### Worked example with crystals that contain strontium and their shear modulus, longitudinal speed of sound, elastic constant C33 and elastic constant C12

Each row of the table below is one of 13 crystals that contain strontium. The columns give the shear modulus, longitudinal speed of sound, elastic constant C33 and elastic constant C12, which we calculated with PET-OMat-S in UPET.

```
crystal            shear modulus (GPa)  longitudinal speed of sound (km/s)  C33 (GPa)  C12 (GPa)
SrCaO2 (P4/mmm)                     62                                6.51     178.96      52.36
SrYFe2O5 (P4/mmm)                   56                                6.06     145.71     147.41
SrMnNO2 (P4/mmm)                    64                                6.00     205.73      56.32
SrSi2 (CdI2 type)                   38                                5.57      83.01      41.43
Sr3VMnO8 (R3m)                      31                                5.19     179.12      47.67
SrNi5 (P6/mmm)                      55                                5.06     224.93      76.88
SrPd2O6 (P-31m)                     32                                5.04      94.28      89.44
SrPtSi3 (I4mm)                      49                                5.00     170.32      68.89
Sr2CdMoS6 (I4/m)                    18                                4.43      90.12      42.51
SrAlSn (P-6m2)                      27                                4.25      62.86      52.74
SrLiAs (P-6m2)                      25                                4.25      78.69      21.09
NaSrP (P4/nmm)                      11                                4.05      41.48       2.34
Sr2PH (P3m1)                        11                                3.72      36.30      15.77
```

- The shear modulus and the longitudinal speed of sound tended to move together. Crystals whose shear modulus was higher mostly had a longitudinal speed of sound that was higher.
- The trend breaks for SrPtSi3 and Sr3VMnO8. Although the shear modulus of SrPtSi3 is higher (49 GPa, compared with 31 GPa for Sr3VMnO8), the longitudinal speed of sound of SrPtSi3 is lower (5.00 km/s, compared with 5.19 km/s).
- Likewise, SrNi5 had a higher shear modulus than SrSi2 (55 GPa versus 38 GPa). Its longitudinal speed of sound, however, was lower: we obtained 5.06 km/s for SrNi5 and 5.57 km/s for SrSi2.
- Averaged over the 5 crystals that contain oxygen, the longitudinal speed of sound was 5.76 km/s. Averaged over the others, it was 4.54 km/s.
- Looking down the longitudinal speed of sound column, we found the largest value for SrCaO2 (6.51 km/s) and the smallest for Sr2PH (3.72 km/s).